### Crystals of space group P-6m2: elastic constant C13, bulk modulus, elastic constant C44 and longitudinal speed of sound

Below you will find 10 crystals of space group P-6m2, each with its elastic constant C13, bulk modulus, elastic constant C44 and longitudinal speed of sound as calculated in the unnamed code with PBEsol.

| crystal | C13 (GPa) | bulk modulus (GPa) | C44 (GPa) | longitudinal speed of sound (km/s) |
|---|---|---|---|---|
| Sr2Au2AsP | 30.02 | 68.08 | 31.5 | 3.9 |
| ScIn3C3 | 52.86 | 93.48 | 14.7 | 4.6 |
| HfTaAlC | 108.35 | 176.10 | 133.9 | 5.5 |
| WP2 | 127.03 | 160.73 | 85.2 | 5.7 |
| Ta4NbN5 | 158.46 | 358.70 | 251.3 | 7.1 |
| Ta3Nb2N5 | 154.60 | 352.94 | 246.9 | 7.4 |
| TaNb4C2N3 | 131.93 | 319.29 | 158.7 | 7.8 |
| Nb4VC2N3 | 137.69 | 316.66 | 143.1 | 8.5 |
| CrMoCN | 205.39 | 371.00 | 273.2 | 9.4 |
| V3MoN4 | 161.40 | 365.49 | 260.1 | 10.1 |

The longitudinal speed of sound and the elastic constant C13 mostly move together in this table, with a higher longitudinal speed of sound usually meaning a higher elastic constant C13. The tendency does not hold for TaNb4C2N3 and Ta4NbN5. Although TaNb4C2N3 has a higher longitudinal speed of sound (7.8 km/s against 7.1 km/s), its elastic constant C13 (131.93 GPa) is lower than that of Ta4NbN5 (158.46 GPa). If you separate out the 6 crystals that contain nitrogen, their mean longitudinal speed of sound is 8.4 km/s, compared with 4.9 km/s for the rest. V3MoN4 has the highest longitudinal speed of sound in the table, at 10.1 km/s. The lowest longitudinal speed of sound belongs to Sr2Au2AsP, at 3.9 km/s.